The table lists the gap between filled and empty levels and maximum shift of a host atom of 13 point defects in crystals that contain oxygen, as calculated with PBE in VASP 6.6.1.

```
crystal    crystal structure                                             defect  gap between filled and empty levels (eV)  max. shift of a host atom (Å)
YNbO4                   P2_1                   Y interstitial, cell of 25 atoms                                     0.000                          0.306
InGaZnO4                 R3m                Zn-on-In antisite, cell of 28 atoms                                     0.000                          0.068
SnSiO4              I4_1/amd                       Sn vacancy, cell of 35 atoms                                     0.000                          0.159
Ba2HfO4               I4/mmm                  Ba interstitial, cell of 36 atoms                                     0.043                          0.567
TiO2                   Fd-3m                        O vacancy, cell of 23 atoms                                     0.594                          0.152
SiGeSn2O8               Pmmm  Ge-on-Sn antisite (site 1 of 2), cell of 24 atoms                                     0.766                          0.128
TiWBi2O8                  C2          O vacancy (site 3 of 4), cell of 23 atoms                                     0.902                          0.604
TeO2                P4_32_12                        O vacancy, cell of 23 atoms                                     1.403                          0.230
Zr2HfTiO8               Cmm2  Ti-on-Zr antisite (site 1 of 2), cell of 24 atoms                                     2.459                          0.192
AlGa3O6                   R3  Al-on-Ga antisite (site 1 of 3), cell of 40 atoms                                     3.078                          0.075
MgMoH2O5                 P-1                       Mg vacancy, cell of 35 atoms                                     3.448                          2.415
ZrHfGe2O8                I-4  Zr-on-Ge antisite (site 1 of 2), cell of 24 atoms                                     4.051                          0.190
Al3GaO6                   R3                Al-on-Ga antisite, cell of 40 atoms                                     4.688                          0.072
```

Among the listed crystals, the maximum shift of a host atom is largest for the Mg vacancy in MgMoH2O5, at 2.415 Å, and smallest for the Zn-on-In antisite in InGaZnO4, at 0.068 Å. Between maximum shift of a host atom and gap between filled and empty levels, no clear connection can be made out for these crystals.